## Formation energy, minimum optical phonon frequency and maximum zone-centre phonon frequency without LO shift computed for a set of crystals of space group Fm-3m

We ran PET-MAD-S 1.6 calculations in UPET on 11 crystals of space group Fm-3m and collected their formation energy, minimum optical phonon frequency and maximum zone-centre phonon frequency without LO shift in the table below. We list the mean atomic mass for reference only, since it comes from the formula and not from the calculations.

| crystal | formation energy (eV/atom) | min. optical phonon at Γ (cm⁻¹) | max. phonon at Γ, no LO shift (cm⁻¹) | mean atomic mass (u) |
|---|---|---|---|---|
| Na6I3N | −0.8793 | −66.59 | 438 | 53.26 |
| Cs2RbBiF6 | −2.8510 | −79.55 | 447 | 67.43 |
| Nb3Al | −0.1371 | 131.11 | 298 | 76.43 |
| KNa2BiF6 | −2.5489 | −146.58 | 494 | 40.80 |
| YPb2PS6 | −0.5695 | −167.23 | 423 | 72.66 |
| Ag2SeBr6 | −0.1621 | −85.20 | 236 | 86.02 |
| AlIr7 | −0.2036 | 71.80 | 255 | 171.57 |
| Na2ScAuF6 | −2.7527 | −145.24 | 568 | 40.19 |
| Cu3Bi | 0.3193 | 63.71 | 125 | 99.90 |
| Y6ZnGaC2 | −0.5140 | −59.90 | 519 | 69.26 |
| CdCu6Cl8 | −0.6016 | −75.91 | 252 | 51.82 |

There is a rough trend in the table: a higher mean atomic mass mostly comes with a higher formation energy. For Cs2RbBiF6 and KNa2BiF6 the rule breaks down. The mean atomic mass is 67.43 u for Cs2RbBiF6 and 40.80 u for KNa2BiF6, while the formation energy is −2.8510 eV/atom for Cs2RbBiF6 and −2.5489 eV/atom for KNa2BiF6, so the formation energy of Cs2RbBiF6 is lower. Another case is AlIr7 against Nb3Al. With 171.57 u, AlIr7 has a higher mean atomic mass than Nb3Al with 76.43 u, and still the formation energy of AlIr7, −0.2036 eV/atom, is lower than that of Nb3Al, −0.1371 eV/atom. If we take only the 3 crystals that contain fluorine, the formation energy averages −2.7175 eV/atom. Over the remaining crystals it averages −0.3435 eV/atom. The formation energy ranges from −2.8510 eV/atom for Cs2RbBiF6 up to 0.3193 eV/atom for Cu3Bi. The table lists imaginary phonon frequencies as negative values. Where one occurs, the structure cannot be taken as stable in the form given. A calculation like this cannot show whether each crystal can be made, and a few of them are known only on paper.